For 10 crystals that contain zinc, minimum direct gaps were calculated with r2SCAN+D3(BJ), using VASP. Before these calculations, each structure was relaxed with r2SCAN. The atomic mass column is taken from the chemical formula alone.

| crystal | mean atomic mass (u) | minimum direct gap (eV) |
|---|---|---|
| ZnHgSeS (R3m) | 94.25 | 0.219 |
| ZnAu2SiSe4 (I-4) | 100.41 | 0.256 |
| SrZn2As2 (P-3m1) | 73.64 | 0.714 |
| LuZnCuAs2 (P3m1) | 90.75 | 0.883 |
| SrZn2N2 (P-3m1) | 49.28 | 0.938 |
| Zn2GaAgSe4 (I-42m) | 78.03 | 1.250 |
| SrZn2P2 (P-3m1) | 56.07 | 1.275 |
| ZnBeTeS (R3m) | 58.51 | 1.425 |
| InGaZnO4 (R3m) | 44.85 | 1.720 |
| SrZnO2 (Cmcm) | 46.25 | 2.705 |

Of all crystals here, SrZnO2 has the largest minimum direct gap and ZnHgSeS the smallest. A smaller minimum direct gap is mostly found in crystals whose mean atomic mass is higher. An exception: ZnBeTeS has a higher mean atomic mass than SrZn2N2 (58.51 u against 49.28 u), while its minimum direct gap is larger (1.425 eV against 0.938 eV). In the series SrZn2N2 0.938 eV, SrZn2P2 1.275 eV, SrZn2As2 0.714 eV, one element moves down its group, but the minimum direct gap neither rises nor falls throughout. 3 crystals here contain selenium. Their minimum direct gap averages 0.575 eV, against 1.380 eV for the others.